The table below lists formation energy, lattice parameter a and band gap for 18 crystals of space group P3m1 that contain sulfur, calculated with r2SCAN in the unnamed plane-wave code.

```json
[
  {"crystal": "MgZnS2", "formation energy (eV/atom)": -1.31, "a (Å)": 3.91, "band gap (eV)": 3.05},
  {"crystal": "AlAuS2", "formation energy (eV/atom)": -0.69, "a (Å)": 3.50, "band gap (eV)": 1.57},
  {"crystal": "Zn3HgSe2S2", "formation energy (eV/atom)": -0.72, "a (Å)": 3.97, "band gap (eV)": 1.18},
  {"crystal": "Ca3SiS", "formation energy (eV/atom)": -0.95, "a (Å)": 4.63, "band gap (eV)": 1.08},
  {"crystal": "Zn4TeSe2S", "formation energy (eV/atom)": -0.77, "a (Å)": 4.03, "band gap (eV)": 0.89},
  {"crystal": "Sr3SiS", "formation energy (eV/atom)": -0.91, "a (Å)": 4.90, "band gap (eV)": 0.80},
  {"crystal": "ZnHgS2", "formation energy (eV/atom)": -0.57, "a (Å)": 3.97, "band gap (eV)": 0.65},
  {"crystal": "Cd4TeSe2S", "formation energy (eV/atom)": -0.70, "a (Å)": 4.37, "band gap (eV)": 0.48},
  {"crystal": "Cd3TeS2", "formation energy (eV/atom)": -0.69, "a (Å)": 4.31, "band gap (eV)": 0.33},
  {"crystal": "AuBS2", "formation energy (eV/atom)": 0.07, "a (Å)": 3.37, "band gap (eV)": 0.31},
  {"crystal": "NiCuS2", "formation energy (eV/atom)": -0.30, "a (Å)": 3.62, "band gap (eV)": 0.00},
  {"crystal": "Cd2Sn2TeS3", "formation energy (eV/atom)": -0.44, "a (Å)": 4.75, "band gap (eV)": 0.00},
  {"crystal": "Cd2Hg2TeS3", "formation energy (eV/atom)": -0.44, "a (Å)": 4.29, "band gap (eV)": 0.00},
  {"crystal": "Cd3SiS", "formation energy (eV/atom)": 0.06, "a (Å)": 3.66, "band gap (eV)": 0.00},
  {"crystal": "Mg3Cu3SeS5", "formation energy (eV/atom)": -0.88, "a (Å)": 3.85, "band gap (eV)": 0.00},
  {"crystal": "Hg6Se5S", "formation energy (eV/atom)": -0.24, "a (Å)": 4.34, "band gap (eV)": 0.00},
  {"crystal": "CdCu2HgS4", "formation energy (eV/atom)": -0.33, "a (Å)": 3.86, "band gap (eV)": 0.00},
  {"crystal": "Hg4TeSe2S", "formation energy (eV/atom)": -0.21, "a (Å)": 4.39, "band gap (eV)": 0.00}
]
```

Band gap and formation energy tend to move in opposite directions: where band gap is larger, formation energy is usually lower. ZnHgS2 and Mg3Cu3SeS5 do not fit this pattern. Band gap is larger for ZnHgS2 (0.65 eV against 0.00 eV), while its formation energy is higher (-0.57 eV/atom against -0.88 eV/atom). Another exception: AuBS2 has a larger band gap than Cd2Sn2TeS3 (0.31 eV versus 0.00 eV), while its formation energy is higher (0.07 eV/atom versus -0.44 eV/atom).

Whether each of these crystals can actually be made is not settled by calculations of this kind. Some of them exist only on paper.